For 10 crystals that contain sulfur, we calculated the band gaps with revPBE in SIESTA, and the results are listed in the table. The structures used here had already been relaxed with another method, PBE. The mean atomic mass in the table is not a calculated result. It follows directly from the chemical formula.

```json
[
  {"crystal": "BaTiSO2 (Pm)", "mean atomic mass (u)": 49.9, "band gap (eV)": 1.728},
  {"crystal": "LaSO (Cmce)", "mean atomic mass (u)": 62.3, "band gap (eV)": 1.490},
  {"crystal": "Zr2PtSnS8 (C2/c)", "mean atomic mass (u)": 62.7, "band gap (eV)": 0.691},
  {"crystal": "Zr2PtSnS8 (C2/m)", "mean atomic mass (u)": 62.7, "band gap (eV)": 0.586},
  {"crystal": "Pb2SeS (P4/mmm)", "mean atomic mass (u)": 131.4, "band gap (eV)": 0.489},
  {"crystal": "KMnS2 (C2/c)", "mean atomic mass (u)": 39.5, "band gap (eV)": 0.207},
  {"crystal": "BaSnSO2 (P4mm)", "mean atomic mass (u)": 64.0, "band gap (eV)": 0.000},
  {"crystal": "Ca4NbPS8 (C2/m)", "mean atomic mass (u)": 38.6, "band gap (eV)": 0.000},
  {"crystal": "Ba2MnHgS4 (P4/mmm)", "mean atomic mass (u)": 82.3, "band gap (eV)": 0.000},
  {"crystal": "Ca4NbAsS8 (C2/m)", "mean atomic mass (u)": 41.8, "band gap (eV)": 0.000}
]
```

LaSO and Zr2PtSnS8 (C2/m) have nearly the same mean atomic mass, 62.3 u and 62.7 u, but clearly different band gaps: 1.490 eV and 0.586 eV. Sorting the table by mean atomic mass does not put the band gap in any recognisable order.